We computed minimum direct gap, formation energy and density with WC in SIESTA 5.4.2 for 6 crystals that contain copper, and the table gives the results.

| crystal | structure | minimum direct gap (eV) | formation energy (eV/atom) | density (g/cm³) |
|---|---|---|---|---|
| NaLiCu2Te2 | P-3m1 | 1.0 | -0.4664 | 5.525 |
| ScInCu2O4 | P-3m1 | 1.0 | -1.8539 | 5.509 |
| ScGaCu2O4 | P-3m1 | 1.5 | -1.9563 | 5.359 |
| NaLiCu2Se2 | P4mm | 0.4 | -0.6345 | 4.958 |
| ScAlCu2O4 | P-3m1 | 2.3 | -2.2999 | 4.827 |
| Na2CuCl3 | P-3m1 | 1.9 | -1.4025 | 3.022 |

As a rule, crystals with a larger minimum direct gap here have a lower formation energy, though not every pair follows it. The tendency does not hold for NaLiCu2Te2 and NaLiCu2Se2. The minimum direct gap is 1.0 eV for NaLiCu2Te2 and 0.4 eV for NaLiCu2Se2, while the formation energy is -0.4664 eV/atom and -0.6345 eV/atom respectively, so the formation energy of NaLiCu2Te2 is higher. Averaged over the 3 crystals that contain oxygen, the formation energy is -2.0367 eV/atom, compared with -0.8345 eV/atom for the rest. Keep in mind that some of these crystals exist only on paper, and calculations like these cannot show whether all of them can be made.